**Results for crystals of space group P3m1 that contain phosphorus: lattice parameter a, band gap and density**

For 10 crystals of space group P3m1 that contain phosphorus, the table lists lattice parameter a, band gap and density. These are calculated values, obtained with revTPSS in VASP.

| crystal | a (Å) | band gap (eV) | density (g/cm³) |
|---|---|---|---|
| TaWMoP3 | 3.226 | 0.00 | 10.5 |
| Ga2PN | 3.516 | 0.00 | 4.9 |
| HfTiPC | 3.290 | 0.00 | 8.1 |
| In3P2N | 3.967 | 0.00 | 5.2 |
| In2AsP | 4.246 | 0.22 | 5.1 |
| In3AsP2 | 4.229 | 0.28 | 5.0 |
| Ga2AsP | 3.922 | 0.96 | 4.7 |
| Al3AsP2 | 3.923 | 1.35 | 2.8 |
| AlInP2 | 4.013 | 1.52 | 3.7 |
| Al2AsP | 3.939 | 1.79 | 3.1 |

On the whole, crystals with a higher density have a smaller band gap, though not without exceptions. Take In2AsP and Ga2PN, which do not fit: the density of In2AsP is higher (5.1 g/cm³, against 4.9 g/cm³ for Ga2PN), whilst its band gap is larger (0.22 eV, against 0.00 eV). The band gap decreases consistently along Al2AsP 1.79 eV, Ga2AsP 0.96 eV, In2AsP 0.22 eV, in which one element is exchanged for the one below it in the same group. If you take the 3 crystals that contain aluminium, their mean band gap comes to 1.55 eV, against 0.21 eV for the remainder.